The maximum atomic spin moment, defect formation energy, maximum shift of a host atom and outward shift of the neighbours of point defects in crystals that contain nitrogen

Here I collect 16 point defects in crystals that contain nitrogen together with their maximum atomic spin moment, defect formation energy, maximum shift of a host atom and outward shift of the neighbours. All values come from my own PBE calculations in the unnamed code.

```
crystal,crystal structure,defect,max. spin moment of an atom (μB),defect formation energy (eV),max. shift of a host atom (Å),mean outward shift of neighbours (Å)
Sc2GaN3,P3m1,"Ga vacancy (site 1 of 2), cell of 35 atoms",0.58,6.2,0.57,0.5
GaIn3N4,P-43m,"Ga vacancy, cell of 31 atoms",0.47,7.0,0.42,0.4
ScIn2N3,Cmc2_1,"In vacancy (site 1 of 2), cell of 23 atoms",0.62,6.1,0.28,0.2
Sc2GaInN4,P3m1,"Sc vacancy (site 2 of 2), cell of 31 atoms",0.57,9.8,0.43,0.2
InAlN2,Cm,"In vacancy (site 3 of 3), cell of 35 atoms",0.56,5.5,0.23,0.2
BN,wurtzite,"B vacancy, cell of 47 atoms",0.35,5.4,0.15,0.1
SiGe4SnN8,R3m,"Ge vacancy (4-fold site), cell of 27 atoms",0.60,7.6,0.23,0.1
AlGaIn2N4,P3m1,"In vacancy (site 1 of 2), cell of 31 atoms",0.56,5.7,0.22,0.1
Si2GeN4,Imma,"Ge vacancy, cell of 55 atoms",0.39,6.4,0.14,0.1
CrMoCN,Pmm2,"Mo-on-Cr antisite, cell of 32 atoms",0.14,0.0,0.04,0.0
NbVN2,Pmm2,"N vacancy (next to 2 Nb and 4 V), cell of 31 atoms",0.17,3.7,0.06,0.0
Ge2SiN4,Pm,"Ge vacancy (site 1 of 4), cell of 41 atoms",0.64,8.8,0.29,0.0
Ta4Co2N,Fd-3m,"Co vacancy, cell of 27 atoms",0.42,1.5,0.20,0.0
Si9Ge3N16,P1,"N vacancy (site 5 of 16), cell of 27 atoms",0.10,4.2,0.13,-0.1
Hf5GeN8,I-4,"N vacancy (next to 1 Ge and 2 Hf), cell of 27 atoms",0.07,2.7,0.23,-0.1
In2PN,P-4m2,"P vacancy, cell of 31 atoms",0.05,0.9,0.37,-0.2
```

Of the crystals in the table, the Sc vacancy in Sc2GaInN4 has the highest defect formation energy (9.8 eV) and the Mo-on-Cr antisite in CrMoCN the lowest (0.0 eV). As a rough rule, the higher the defect formation energy, the larger the maximum atomic spin moment, with some exceptions. Compare the Ge vacancy in Si2GeN4 and the In vacancy in InAlN2. The defect formation energy is 6.4 eV for the Ge vacancy in Si2GeN4 and 5.5 eV for the In vacancy in InAlN2, the maximum atomic spin moment 0.39 μB and 0.56 μB. Here the crystal with the higher defect formation energy has the smaller maximum atomic spin moment, contrary to the trend. Here is another case that does not fit. Compared with the In vacancy in ScIn2N3, the Ga vacancy in GaIn3N4 has the higher defect formation energy, 7.0 eV against 6.1 eV, and still its maximum atomic spin moment is smaller: 0.47 μB as opposed to 0.62 μB. The mean defect formation energy is 7.4 eV for the 3 crystals that contain scandium and 4.6 eV for all others. The defect energies refer to neutral defects, with atoms taken from or given to the pure elements.